Crystals that contain antimony: mean nearest-neighbour distance and minimum optical phonon frequency

Below are 10 crystals that contain antimony with their mean nearest-neighbour distance and minimum optical phonon frequency, all computed at the LDA level using CP2K.

| crystal | structure | mean nearest-neighbour distance (Å) | min. optical phonon at Γ (cm⁻¹) |
|---|---|---|---|
| Ga2InSbN4 | P-42m | 2.03 | 88 |
| GaIn2SbP2 | Imm2 | 2.45 | 61 |
| In3BSb4 | P-43m | 2.51 | 40 |
| GeSb2Se4 | I-4m2 | 2.77 | -118 |
| SnSb2Te4 | R-3m | 3.04 | 39 |
| Ga2SbAs | P3m1 | 2.49 | 47 |
| AlGa2InSb4 | R3m | 2.65 | 32 |
| Al2SbAs | P4/mmm | 2.72 | -45 |
| In2SbAs | R3m | 2.67 | 36 |
| GaSbTeSe2 | R3m | 2.74 | 45 |

As the mean nearest-neighbour distance rises, the minimum optical phonon frequency mostly drops, though not in every case. Despite a mean nearest-neighbour distance of 3.04 Å, larger than the 2.72 Å of Al2SbAs, SnSb2Te4 has a minimum optical phonon frequency of 39 cm⁻¹, which is higher than the -45 cm⁻¹ of Al2SbAs.

Imaginary phonon frequencies appear in the table as negative numbers. Their presence means this form of the structure is not stable.